The table lists change in volume per atom and substitution energy for 11 tin-doped crystals. I calculated every value with MACE-MPA-0+D3(BJ), running MACE.

| crystal | crystal structure | defect | change in volume (%) | substitution energy (eV) |
|---|---|---|---|---|
| Y3InN4 | R-3m | Sn-doped, cell of 32 atoms | −0.706 | 4.6 |
| InSb | wurtzite | Sn-doped, cell of 36 atoms | 0.280 | 0.5 |
| SbAs3Te3Se3 | P1 | Sn-doped, cell of 30 atoms | 0.828 | −0.9 |
| Ga2In2TeSe3 | P3m1 | Sn-doped, cell of 32 atoms | 0.879 | 0.5 |
| Mg2Al2Se5 | P-3m1 | Sn-doped, cell of 36 atoms | 1.199 | 1.7 |
| HfSeS | P-3m1 | Sn-doped, cell of 36 atoms | 1.296 | 3.6 |
| Al5InP6 | Cm | Sn-doped, cell of 24 atoms | 1.453 | 1.2 |
| HgTe | zinc blende | Sn-doped, cell of 32 atoms | 2.101 | 0.6 |
| GeS2 | P4_2/nmc | Sn-doped, cell of 24 atoms | 2.442 | −0.1 |
| Al2GaInN4 | I-4 | Sn-doped, cell of 32 atoms | 2.820 | 3.2 |
| AlGaH6 | Imma | Sn-doped, cell of 32 atoms | 5.933 | 1.7 |

The highest substitution energy belongs to Sn-doped Y3InN4 (4.6 eV), while Sn-doped SbAs3Te3Se3 has the lowest (−0.9 eV). No clear link shows up between the substitution energy and the change in volume per atom in this set. All defects here are neutral. Their energies refer to atoms exchanged with the pure elements.